Summary of density and shear modulus for crystals that contain sulfur

The following table gives density and shear modulus for 10 crystals that contain sulfur. These are calculated values, obtained with tblite 0.8.0 at the GFN1-xTB level.

<table>
<tr><th>crystal</th><th>structure</th><th>density (g/cm³)</th><th>shear modulus (GPa)</th></tr>
<tr><td>TaMo3S8</td><td>P-6m2</td><td>5.69</td><td>24</td></tr>
<tr><td>ReW3Se6S2</td><td>Pm</td><td>9.68</td><td>30</td></tr>
<tr><td>WS2</td><td>R3m</td><td>8.10</td><td>39</td></tr>
<tr><td>ZrTi2MoS8</td><td>C2/m</td><td>3.76</td><td>14</td></tr>
<tr><td>NbWMo2S8</td><td>P3m1</td><td>5.85</td><td>23</td></tr>
<tr><td>Zr2Se3S</td><td>P2_1</td><td>5.58</td><td>27</td></tr>
<tr><td>NbW3SeS7</td><td>Pm</td><td>7.70</td><td>30</td></tr>
<tr><td>TaW2MoS8</td><td>Pmm2</td><td>7.34</td><td>31</td></tr>
<tr><td>TaWMo2Se3S5</td><td>Pm</td><td>7.43</td><td>29</td></tr>
<tr><td>WSeS</td><td>P6_3mc</td><td>9.19</td><td>40</td></tr>
</table>

WSeS shows the highest shear modulus in the table, at 40 GPa, whilst ZrTi2MoS8 shows the lowest, at 14 GPa. A higher shear modulus tends to go with a higher density, although not in every case.

WS2 and ReW3Se6S2 are an exception: the shear modulus of WS2 is higher (39 GPa against 30 GPa), but its density of 8.10 g/cm³ is lower than that of ReW3Se6S2 (9.68 g/cm³). Splitting the table, the 7 crystals that contain tungsten give a mean shear modulus of 32 GPa and the others 22 GPa.